For 14 crystals that contain silicon, the density, mean nearest-neighbour distance and formation energy were calculated with r2SCAN+rVV10. The calculations were run in the unnamed code, and the results are collected in the table below. The column of mean atomic masses is derived from the formula, not from the calculations.

```
crystal            mean atomic mass (u)  density (g/cm³)  mean nearest-neighbour distance (Å)  formation energy (eV/atom)
Ta8Nb2Si5 (C2/m)                 118.26           11.269                                2.536                     -0.0146
NiPtSi2 (Pmc2_1)                  77.49            9.635                                2.312                     -0.5867
Ni4SiGe (P-6m2)                   55.91            8.453                                2.320                     -0.3623
Co3Mo3Si2Sn2 (Pm)                 75.82            8.349                                2.363                      0.0014
HfTiSi (P-62m)                    84.81            8.290                                2.640                     -0.8204
CoIr2Si6 (Immm)                   67.99            7.966                                2.332                     -0.4790
Cu2Si (P-62m)                     51.73            7.200                                2.459                      0.0155
In2CdSiO6 (P-6m2)                 46.61            6.187                                1.929                     -1.7659
SnSiO4 (Immm)                     35.13            5.912                                1.834                     -2.3077
TiSi (Pnma)                       37.98            4.302                                2.472                     -0.8256
Si5GeC6 (P3m1)                    23.76            3.738                                1.890                     -0.2392
SrSi2 (P4_332)                    47.93            3.445                                2.674                     -0.4494
Li2SiO3 (Cmc2_1)                  14.99            2.581                                1.714                     -2.7671
SiO2 (P6_222)                     20.03            2.450                                1.607                     -3.0413
```

The table shows a tendency for the mean nearest-neighbour distance to grow as the mean atomic mass grows. The tendency does not hold for NiPtSi2 and TiSi. Of the two, NiPtSi2 has the higher mean atomic mass, at 77.49 u compared with 37.98 u. Its mean nearest-neighbour distance, however, is smaller: 2.312 Å compared with 2.472 Å. Co3Mo3Si2Sn2 and SrSi2 form a second exception. Co3Mo3Si2Sn2 has the higher mean atomic mass of the two, at 75.82 u against 47.93 u. Its mean nearest-neighbour distance, however, is smaller than that of SrSi2, at 2.363 Å against 2.674 Å. The mean nearest-neighbour distance ranges from 1.607 Å for SiO2 to 2.674 Å for SrSi2.